# Band gap, electron affinity and ionisation energy of films that contain gallium

Collected here are 11 films that contain gallium together with their band gap, electron affinity and ionisation energy, as calculated in GPAW with HSE06@PBE. The calculations use crystal structures that had already been relaxed with another method, PBEsol.

```
crystal             crystal structure    film  band gap (eV)  electron affinity (eV)  ionisation energy (eV)
GaPO4(100)                        I-4   7.4 Å           5.05                   4.879                     9.9
Ga2O3(0001)                      R-3c  13.5 Å           4.53                   3.699                     8.2
AlGa2N3(010)                     Imm2  18.9 Å           3.48                   3.321                     6.8
LiGaSeS(100)                   Pmn2_1   3.9 Å           3.38                   3.270                     6.7
Al2GaN3(11-20)                   P3m1   7.8 Å           3.31                   3.155                     6.5
Ga5InN6(10-10)                   P31m   9.7 Å           2.64                   4.144                     6.8
Ga2AsN(010)                        Cm  16.0 Å           1.79                   3.779                     5.6
Al4GaAs5(100)                    Imm2   8.0 Å           1.77                   3.918                     5.7
Al2GaAs3(010)                    Imm2  18.1 Å           1.56                   3.991                     5.6
AlGa3In2As6(10-10)               P31m  18.4 Å           1.33                   3.877                     5.2
GaAlSb2(11-20)                   P3m1   6.5 Å           0.91                   4.362                     5.3
```

Crystals with a higher ionisation energy tend to have a larger band gap as well. One exception is Ga5InN6(10-10), which has a higher ionisation energy than LiGaSeS(100) (6.8 eV against 6.7 eV) but a smaller band gap (2.64 eV against 3.38 eV). The ionisation energy ranges from 5.2 eV for AlGa3In2As6(10-10) up to 9.9 eV for GaPO4(100).